Minimum direct gaps of crystals of space group Cc

I used CP2K 2026.2 with PBE+D3(BJ) to calculate the minimum direct gaps of 8 crystals of space group Cc, and the table lists the results. Before these calculations, I relaxed the crystal structures with PBEsol. I obtained the mean atomic mass from the formula, not from the calculations.

| crystal | mean atomic mass (u) | minimum direct gap (eV) |
|---|---|---|
| GaAuO3 | 63 | 1.4 |
| GaBTeO2 | 48 | 1.2 |
| Al2AsP | 40 | 1.5 |
| Ge2SiN4 | 33 | 2.8 |
| Si3GeC2 | 30 | 0.2 |
| Si3Ge3N8 | 30 | 3.6 |
| Si2GeN4 | 26 | 3.6 |
| Si5GeN8 | 23 | 4.3 |

The table shows a general trend of smaller minimum direct gaps in crystals with higher mean atomic masses. Compared with Si3GeC2, Al2AsP has a higher mean atomic mass, 40 u against 30 u. Its minimum direct gap, however, is larger: 1.5 eV for Al2AsP and 0.2 eV for Si3GeC2. Crystals that contain nitrogen, of which there are 4, average 3.6 eV in minimum direct gap, while the others average 1.1 eV. The minimum direct gap ranges from 0.2 eV for Si3GeC2 to 4.3 eV for Si5GeN8.